Ionisation energy and band gap for a set of films that contain tin

For 8 films that contain tin, ionisation energy and band gap were computed at the PBE level using SIESTA 5.4.2 and are summarized in the table.

| crystal | crystal structure | film | ionisation energy (eV) | band gap (eV) |
|---|---|---|---|---|
| Ge2Sn(11-20) | P-3m1 | 8.6 Å, H-capped | 4.4 | 0.6 |
| GeSnO4(001) | P2_1/c | 7.7 Å | 7.0 | 1.0 |
| SnPb2S3(110) | I4/mmm | 11.9 Å | 4.3 | 1.2 |
| Si2Sn(11-20) | P3m1 | 4.1 Å, H-capped | 5.0 | 2.1 |
| SnO2(010) | – | 12 Å, O at the surface | 7.2 | 0.8 |
| SiSn3(11-20) | R3m | 9.0 Å, H-capped | 4.6 | 0.8 |
| Na4SnS4(001) | P-42_1c | 10.5 Å | 5.7 | 2.1 |
| HfSn3O8(010) | Cmmm | 6.9 Å | 7.5 | 1.4 |

No correlation between ionisation energy and band gap can be identified from these values.